The table below lists formation energy and lattice parameter a for 14 crystals with the cubic perovskite structure, all calculated with MACE-MPA-0+D3(BJ) in MACE 0.3.16.

| crystal | formation energy (eV/atom) | a (Å) |
|---|---|---|
| LaScO3 | −3.5869 | 4.0463 |
| LaAlO3 | −3.5781 | 3.7891 |
| BaZrO3 | −3.4671 | 4.2332 |
| LaGaO3 | −2.8946 | 3.8877 |
| NaTaO3 | −2.8402 | 3.9642 |
| KNbO3 | −2.6514 | 4.0332 |
| PbZrO3 | −2.5920 | 4.1848 |
| CsSrCl3 | −2.5328 | 5.6556 |
| PbTiO3 | −2.4973 | 3.9496 |
| CaSnO3 | −2.3498 | 4.0437 |
| CsCdCl3 | −1.7006 | 5.2692 |
| CsZnCl3 | −1.6713 | 4.9945 |
| CsPbI3 | −1.2877 | 6.3152 |
| NaPbI3 | −0.9304 | 6.3199 |

Looking at the lattice parameter a, NaPbI3 sits at the top with 6.3199 Å, while LaAlO3 is at the bottom with 3.7891 Å. The lattice parameter a and the formation energy move in the same direction for most of these crystals, with a larger lattice parameter a generally meaning a higher formation energy. The tendency does not hold for BaZrO3 compared with PbTiO3. Although the lattice parameter a of BaZrO3 is larger, at 4.2332 Å against 3.9496 Å, its formation energy of −3.4671 eV/atom is lower than the −2.4973 eV/atom of PbTiO3. A mean lattice parameter a of 4.0146 Å holds for the 9 crystals that contain oxygen, while the rest average 5.7109 Å. Although LaScO3 and CaSnO3 share nearly the same lattice parameter a, 4.0463 Å and 4.0437 Å, their formation energies of −3.5869 eV/atom and −2.3498 eV/atom are clearly different.